Shear modulus and volume per atom for a set of crystals of space group Cm

Calculations with PET-OMAD-S in UPET 0.3.1 were carried out for 8 crystals of space group Cm. The table gives the resulting shear modulus and volume per atom.

| crystal | shear modulus (GPa) | volume per atom (Å³) |
|---|---|---|
| AlGa3O6 | 79.7 | 10.3 |
| Zr3HfSi8 | 93.1 | 16.2 |
| ScTa2NbRe2 | 63.7 | 17.6 |
| KLiAg6Se4 | 9.2 | 22.5 |
| Al2GaIn2As4P | 31.4 | 24.2 |
| Al3Ga3Sb5P | 28.5 | 27.2 |
| Cd6Te2Se3S | 14.2 | 29.4 |
| Ga3In3Sb5As | 22.7 | 30.4 |

In most cases, a crystal with a higher shear modulus has a smaller volume per atom. Comparing Al3Ga3Sb5P with KLiAg6Se4 gives a counterexample. The shear modulus is higher for Al3Ga3Sb5P (28.5 GPa against 9.2 GPa), while the volume per atom is larger (27.2 Å³ against 22.5 Å³).